A table of maximum atomic spin moments for crystals that contain sodium

The table below collects the maximum atomic spin moments for 10 crystals that contain sodium, computed with LDA in CP2K 2026.2. Before any of these calculations, the crystal structures had been relaxed with PBEsol, which is another method. The mean atomic mass column isn't a calculated result, since it simply follows from the formula.

```
crystal	structure	max. spin moment of an atom (μB)	mean atomic mass (u)
Na5NiC2S	P4/mmm	0.480	25.52
NaNiO2	R-3m	0.704	28.42
Na5NiSO2	P4/mmm	0.753	26.41
Na2AlNiF7	Imma	1.675	24.06
NaVO2	R-3m	1.978	26.48
NaCr3N	P-4m2	2.964	38.60
NaCrO2	R-3m	3.030	26.75
Na2FeSnS4	I-42m	3.358	43.60
Na2MnO2	P-3m1	4.085	26.58
Na3MnPCO7	P2_1/m	4.798	21.45
```

Sorting these crystals by mean atomic mass tells us nothing clear about their maximum atomic spin moment. If we look down the maximum atomic spin moment column, Na3MnPCO7 has the largest maximum atomic spin moment, 4.798 μB, while Na5NiC2S has the smallest maximum atomic spin moment, 0.480 μB.